This memo covers 6 point defects in crystals that contain platinum. For each, density of states near the Fermi level, maximum shift of a host atom and outward shift of the neighbours were calculated with PBEsol, using GPAW 26.7.0.

| crystal | crystal structure | defect | DOS within 0.4 eV of the Fermi level (states/eV per atom) | max. shift of a host atom (Å) | mean outward shift of neighbours (Å) |
|---|---|---|---|---|---|
| Al6CuPt | P4/mmm | Cu-on-Al antisite (site 1 of 3), cell of 32 atoms | 0.375 | 0.1 | 0.0 |
| Al2Pt | antifluorite | Al-on-Pt antisite, cell of 48 atoms | 0.368 | 0.1 | 0.1 |
| YPt3 | Cu3Au type | Pt vacancy, cell of 31 atoms | 0.568 | 0.1 | 0.0 |
| Al4CuPt | I422 | Cu-on-Al antisite, cell of 24 atoms | 0.377 | 0.1 | 0.0 |
| ScTaGa2Pt2 | Pmc2_1 | Ga-on-Sc antisite, cell of 24 atoms | 0.592 | 0.4 | 0.0 |
| PtBi2 | I4/mmm | Bi vacancy, cell of 26 atoms | 0.363 | 0.5 | 0.2 |

Sorting by outward shift of the neighbours roughly reverses the order by density of states near the Fermi level. A larger outward shift of the neighbours mostly means a lower density of states near the Fermi level. The density of states near the Fermi level ranges from 0.363 states/eV per atom for the Bi vacancy in PtBi2 to 0.592 states/eV per atom for the Ga-on-Sc antisite in ScTaGa2Pt2.